Calculated band gap and volume per atom of crystals that contain oxygen

The table below lists band gap and volume per atom for 9 crystals that contain oxygen, all calculated with optB88-vdW in SIESTA. As with all calculations of this kind, the results do not show whether each crystal can be made, and some exist only on paper.

\begin{tabular}{lrrr}
\hline
crystal & structure & band gap (eV) & volume per atom (Å³) \\
\hline
SrTi2PbO6 & P4/mmm & 1.9 & 12.347 \\
MoO3 & P2\_1/m & 1.6 & 12.733 \\
Ca2ZnCdO4 & P4/mmm & 0.2 & 12.946 \\
HfTa2WO8 & P-1 & 0.0 & 12.036 \\
Co2SeSO & P-6m2 & 0.0 & 13.675 \\
AuO2 & R-3m & 0.0 & 12.755 \\
Ba3RhSbO7 & I4mm & 0.0 & 15.624 \\
RuO2 & rutile & 0.0 & 10.687 \\
IrO2 & rutile & 0.0 & 10.868 \\
\hline
\end{tabular}

Sorting the table by volume per atom does not bring the band gaps into any clear order.